**Table of band gap and effective electron mass for crystals of space group C222**

The table below gives the band gap and effective electron mass of 9 crystals of space group C222, calculated with mBJ in VASP. Before these calculations, the crystal structures were relaxed with PBE. The column of mean atomic mass follows directly from each formula rather than from the calculations.

| crystal | band gap (eV) | electron mass (mₑ) | mean atomic mass (u) |
|---|---|---|---|
| Si2CO6 | 8.22 | 0.595 | 18 |
| HfSi2O6 | 7.74 | 5.334 | 37 |
| ZrSi2O6 | 6.31 | 4.870 | 27 |
| Ge2CO6 | 5.67 | 0.545 | 28 |
| SnC2O6 | 3.79 | 0.700 | 27 |
| Sn2CO6 | 3.40 | 0.524 | 38 |
| RbKMg4As2S2 | 2.02 | 0.267 | 44 |
| Al6P5N | 1.92 | 0.340 | 28 |
| In6P5N | 0.81 | 0.090 | 71 |

The effective electron mass ranges from 0.090 mₑ for In6P5N to 5.334 mₑ for HfSi2O6. There is a general tendency for a larger effective electron mass to be accompanied by a larger band gap. ZrSi2O6 is an exception: its effective electron mass is larger than that of Si2CO6 (4.870 mₑ against 0.595 mₑ), yet its band gap is smaller (6.31 eV against 8.22 eV). Averaged over the 3 crystals that contain silicon, the effective electron mass is 3.600 mₑ. For the others the mean is 0.411 mₑ.